Computed heat capacity at 300 K and bulk modulus for crystals of space group P-3m1

The table lists the heat capacity at 300 K and bulk modulus of 18 crystals of space group P-3m1, calculated with PET-OMAD-S in UPET 0.3.1.

| crystal | isobaric heat capacity at 300 K (J/(K·mol of atoms)) | bulk modulus (GPa) |
|---|---|---|
| Al2GaN3 | 17.8 | 265 |
| WMoC2 | 18.4 | 359 |
| Sc2AlN3 | 18.5 | 221 |
| SiGe | 21.7 | 76 |
| Al3NiRu2 | 22.2 | 192 |
| BeAl2Rh3 | 22.3 | 193 |
| Al3Ni2 | 22.3 | 132 |
| Al3RhRu2 | 22.5 | 200 |
| SrAl2Si2 | 22.6 | 58 |
| Ti3RuOs2 | 23.1 | 224 |
| Li2MgAg3 | 24.0 | 54 |
| Sc3Ag2Ir | 24.3 | 113 |
| Sc3AuRh2 | 24.3 | 129 |
| LiMg2Ag3 | 24.3 | 60 |
| Mg3Sb2 | 24.4 | 45 |
| Y3CuAu2 | 25.0 | 84 |
| CdPb2S3 | 25.0 | 62 |
| Cd3TeSe2 | 25.6 | 62 |

A higher bulk modulus is, for most entries, accompanied by a lower heat capacity at 300 K. One exception concerns Ti3RuOs2 and SiGe. The bulk modulus is higher for Ti3RuOs2 (224 GPa) than for SiGe (76 GPa), whereas the heat capacity at 300 K is higher for Ti3RuOs2 (23.1 J/(K·mol of atoms)) than for SiGe (21.7 J/(K·mol of atoms)).